Calculated work function and density of states near the Fermi level of films that contain cobalt

The table below holds 10 films that contain cobalt. Its columns give the work function and density of states near the Fermi level. The values come from calculations with LDA in SIESTA. The crystal structures were relaxed beforehand with r2SCAN.

```
crystal         crystal structure    film  work function (eV)  DOS within 0.2 eV of the Fermi level (states/eV per atom)
FeCo4Ni4(001)              I4/mmm   5.2 Å                4.72                                                      1.554
CoNiSiGe(110)                Pmm2   6.7 Å                4.80                                                      0.646
CoPtSi2(010)               Pmc2_1  17.7 Å                4.86                                                      0.303
CoNiSi2(100)                 P2_1   8.8 Å                5.10                                                      0.656
TiAl4Co(010)                 Amm2   3.9 Å                4.11                                                      0.745
NbAlCo2(110)               P4/mmm   3.9 Å                4.08                                                      1.000
CoPtSiGe(010)              Pmc2_1  18.1 Å                4.81                                                      0.339
CoCuSn2(10-10)              P-3m1  13.8 Å                4.33                                                      0.705
CoPtO2(11-20)                R-3m   8.4 Å                4.73                                                      0.708
TaAlCo2(110)              Heusler   4.2 Å                4.42                                                      1.131
```

Of all crystals in the table, CoNiSi2(100) has the largest work function, at 5.10 eV. The smallest work function belongs to NbAlCo2(110), at 4.08 eV. The work function and the density of states near the Fermi level tend to move in opposite directions. A larger work function mostly comes with a lower density of states near the Fermi level. FeCo4Ni4(001) and TiAl4Co(010) do not fit the tendency. FeCo4Ni4(001) has a larger work function (4.72 eV, against 4.11 eV for TiAl4Co(010)). Its density of states near the Fermi level is higher all the same (1.554 states/eV per atom, against 0.745 states/eV per atom). We see the same break with CoNiSi2(100) and CoPtSiGe(010). For CoNiSi2(100), the work function is 5.10 eV. For CoPtSiGe(010), it is 4.81 eV. So CoNiSi2(100) has the larger work function of the two. Still, its density of states near the Fermi level is higher: 0.656 states/eV per atom for CoNiSi2(100) and 0.339 states/eV per atom for CoPtSiGe(010). Consider the 3 crystals that contain aluminium. Their work function averages 4.20 eV. For all other crystals, the average is 4.76 eV.